**Table of surface energy and maximum atomic spin moment for films with (0001) faces**

The table lists the surface energy and maximum atomic spin moment of 9 films with (0001) faces, calculated with r2SCAN in the unnamed plane-wave code.

| crystal | crystal structure | film | surface energy (J/m²) | max. spin moment of an atom (μB) |
|---|---|---|---|---|
| TiNiO3(0001) | R-3 | 9.2 Å | 1.20 | 1.63 |
| InNi3(0001) | P6_3/mmc | 8.3 Å | 1.61 | 0.44 |
| TiFeO3(0001) | R-3 | 9.2 Å | 0.74 | 3.49 |
| Sr3MnN3(0001) | P6_3/m | 5.2 Å | 0.69 | 0.55 |
| ZrFe6Ge4(0001) | R-3m | 19.7 Å | 1.52 | 2.95 |
| MgCuO3(0001) | R-3 | 18.2 Å | 0.84 | 0.84 |
| TiCoO3(0001) | R-3 | 9.3 Å | 0.95 | 2.53 |
| Co(0001) | hcp | 13.9 Å | 2.26 | 1.96 |
| Ni(0001) | R-3m | 12.0 Å | 2.01 | 0.84 |

The surface energy and the maximum atomic spin moment do not appear to be related in any consistent way here.